Calculated volume per atom, maximum zone-centre phonon frequency without LO shift and minimum optical phonon frequency for crystals of space group F-43m

The table lists the volume per atom, maximum zone-centre phonon frequency without LO shift and minimum optical phonon frequency of 13 crystals of space group F-43m, calculated with PBE in the unnamed code.

| crystal | volume per atom (Å³) | max. phonon at Γ, no LO shift (cm⁻¹) | min. optical phonon at Γ (cm⁻¹) |
|---|---|---|---|
| Cr4AlCuTe8 | 26.29 | 281.1 | 69.0 |
| HgSO4 | 25.66 | 1071.6 | −148.9 |
| NbTeS | 25.30 | 377.1 | 63.4 |
| TiSiO4 | 20.90 | 1051.6 | 25.4 |
| BaSrHfPbO6 | 15.24 | 745.3 | −153.5 |
| BaLaAgTeO6 | 15.03 | 631.6 | −238.5 |
| SrLaAgTeO6 | 14.65 | 640.9 | −248.2 |
| CaLaAgTeO6 | 14.42 | 653.3 | −260.3 |
| InNiCu2 | 13.91 | 201.6 | 138.1 |
| BaHfTiSnO6 | 13.56 | 780.9 | −133.8 |
| BaLiLuTeO6 | 12.57 | 722.1 | −273.6 |
| BaLiScTeO6 | 12.43 | 724.5 | −301.7 |
| LiTiPbH6 | 11.61 | 1606.1 | −414.4 |

Where the minimum optical phonon frequency is higher, the volume per atom is usually larger too. Compared with HgSO4, InNiCu2 has a higher minimum optical phonon frequency (138.1 cm⁻¹ against −148.9 cm⁻¹) but a smaller volume per atom (13.91 Å³ against 25.66 Å³), contrary to the trend.

Negative entries in the table denote imaginary phonon frequencies, which indicate that the structure is not stable in this form.